Here are calculated values for 14 point defects in crystals that contain germanium, covering distance to the site's neighbours and change in volume per atom, obtained with rev-vdW-DF2 using CP2K.

```
crystal     crystal structure                      defect  mean distance to neighbours (Å)  change in volume (%)
Sc4Ge3                  I-43d                    8.33% Sn                           2.9578                   1.6
GePb              zinc blende  As-doped, cell of 32 atoms                           2.8403                   0.6
CdGeAs2                 I-42d  Bi-doped, cell of 40 atoms                           2.8057                   2.3
TiSiGe                   Imm2                      20% Al                           2.8011                  −0.1
Ge2BiSbTe5                R3m                      20% As                           2.8007                  −5.7
Ge                   P6_3/mmc                    12.5% Li                           2.7797                   2.9
SiGe2Sn                  P3m1                    12.5% Bi                           2.7706                   1.1
Co4SiGe3                   R3  Ga-doped, cell of 32 atoms                           2.6741                   0.7
GeSnPbC                   R3m                    14.3% Ga                           2.6461                  −0.3
Si7Ge3                    R3m  Sn-doped, cell of 30 atoms                           2.5740                   1.7
SiGe4                    R-3m  Al-doped, cell of 30 atoms                           2.4676                   0.1
Si2Ge3Sn               Pmn2_1   B-doped, cell of 24 atoms                           2.1618                  −3.8
GeO2                   rutile                      25% Sb                           2.0924                  12.3
GeSiC2                   Amm2  Ga-doped, cell of 32 atoms                           1.9132                   0.0
```

The distance to the site's neighbours does not follow the change in volume per atom in any clear way in this set. Of all the entries, Sc4Ge3 with 8.33% Sn shows the largest distance to the site's neighbours (2.9578 Å) and Ga-doped GeSiC2 the smallest (1.9132 Å).